## Crystals of space group Pm that contain oxygen: volume per atom and lattice parameter b

Calculations with PBE+D3(BJ) in CP2K 2026.2 supply the volume per atom and lattice parameter b of 6 crystals of space group Pm that contain oxygen, which the following table sets side by side. One column, the mean atomic mass, stands apart: the formula determines it, not the calculations.

\begin{tabular}{lrrr}
\hline
crystal & volume per atom (Å³) & b (Å) & mean atomic mass (u) \\
\hline
Mg2GeSnO4 & 15.2 & 3.4342 & 37.99 \\
CuSnO2 & 14.4 & 3.4070 & 53.56 \\
AlGa3C2O2 & 12.4 & 3.2680 & 36.52 \\
AlGaCO & 12.1 & 3.2622 & 31.18 \\
Al3GaC2O2 & 11.7 & 3.2399 & 25.84 \\
SiGeSn2O8 & 10.6 & 3.0572 & 38.84 \\
\hline
\end{tabular}

The lattice parameter b ranges from 3.0572 Å for SiGeSn2O8 up to 3.4342 Å for Mg2GeSnO4. Every crystal holds the same place whether we sort the table by volume per atom or by lattice parameter b.